Crystals of four elements: calculated mean nearest-neighbour distance and density

The mean nearest-neighbour distance and density of 15 crystals of four elements were determined by r2SCAN+D3(BJ) calculations in the unnamed code and are presented below. Values of the mean atomic mass follow from the formula of each crystal and are not calculation results.

| crystal | structure | mean atomic mass (u) | mean nearest-neighbour distance (Å) | density (g/cm³) |
|---|---|---|---|---|
| W2Mo2Te5Se3 | Pm | 119.5 | 2.6463 | 8.3 |
| NbCuRhRu | P4mm | 90.1 | 2.6120 | 10.7 |
| NbW2MoSe8 | Pmm2 | 99.0 | 2.5369 | 7.9 |
| Ga3In3TeSe5 | Cm | 89.7 | 2.5222 | 5.3 |
| Zn5CdTe5O | P3m1 | 91.1 | 2.4846 | 5.8 |
| HfTiV2Si8 | Cm | 46.1 | 2.4688 | 5.6 |
| InAgGeSe4 | I-4 | 87.3 | 2.4459 | 5.6 |
| Ga4In2SeS5 | Cm | 62.3 | 2.3887 | 4.4 |
| BaSnSO2 | P4/mmm | 64.0 | 2.3579 | 6.0 |
| GaInAsN | Cm | 68.4 | 2.1601 | 6.2 |
| HfTi2CN2 | I4/mmm | 52.4 | 2.1116 | 8.3 |
| AlGa3In2N6 | C2/m | 45.8 | 2.0975 | 7.4 |
| AlGaIn2O6 | R3 | 42.2 | 1.9683 | 6.5 |
| Al2GaAg3O6 | C2/m | 45.3 | 1.9660 | 6.7 |
| HfTaSi2O8 | C2/m | 45.3 | 1.7679 | 6.2 |

A higher mean atomic mass is, for the most part, accompanied by a larger mean nearest-neighbour distance. One departure from the trend concerns GaInAsN and HfTiV2Si8: the mean atomic mass of GaInAsN is higher (68.4 u versus 46.1 u), yet its mean nearest-neighbour distance (2.1601 Å) is smaller than that of HfTiV2Si8 (2.4688 Å).